Data brief: ionisation energy, minimum direct gap and electron affinity of sheets that contain selenium

For 9 sheets that contain selenium, the ionisation energy, minimum direct gap and electron affinity were calculated with SCAN using VASP 6.6.1. The results are tabulated below. Structure relaxation had been done earlier with PBE+D3(BJ).

| crystal | form | ionisation energy (eV) | minimum direct gap (eV) | electron affinity (eV) |
|---|---|---|---|---|
| WTeSe | 4 layers | 4.20 | 1.5 | 3.46 |
| Sb4Te3Se3 | 2 layers | 4.98 | 0.4 | 4.64 |
| BiSbTe2Se | single layer | 5.23 | 1.2 | 4.34 |
| MoSe2 | 2 layers | 5.27 | 1.6 | 4.03 |
| Sb2Se3 | single layer | 5.35 | 1.0 | 4.37 |
| As2Se3 | 2 layers | 5.41 | 1.0 | 4.47 |
| BiSbTeSe2 | 3 layers | 5.42 | 0.5 | 4.87 |
| Bi2Te2Se | single layer | 5.50 | 1.4 | 4.45 |
| InSe | single layer | 6.25 | 2.0 | 4.32 |

- Of all entries, InSe gave the largest minimum direct gap (2.0 eV) and Sb4Te3Se3 the smallest (0.4 eV).
- Crystals with a larger electron affinity mostly had a smaller minimum direct gap.
- An exception appeared between InSe and WTeSe. The electron affinity was 4.32 eV for InSe and 3.46 eV for WTeSe, but the minimum direct gap was 2.0 eV and 1.5 eV, so the minimum direct gap of InSe was larger.
- For the 4 entries that contain antimony, the mean minimum direct gap came to 0.8 eV. For the others it came to 1.5 eV.
- BiSbTe2Se and InSe had nearly the same electron affinity (4.34 eV and 4.32 eV) but clearly different minimum direct gaps (1.2 eV and 2.0 eV).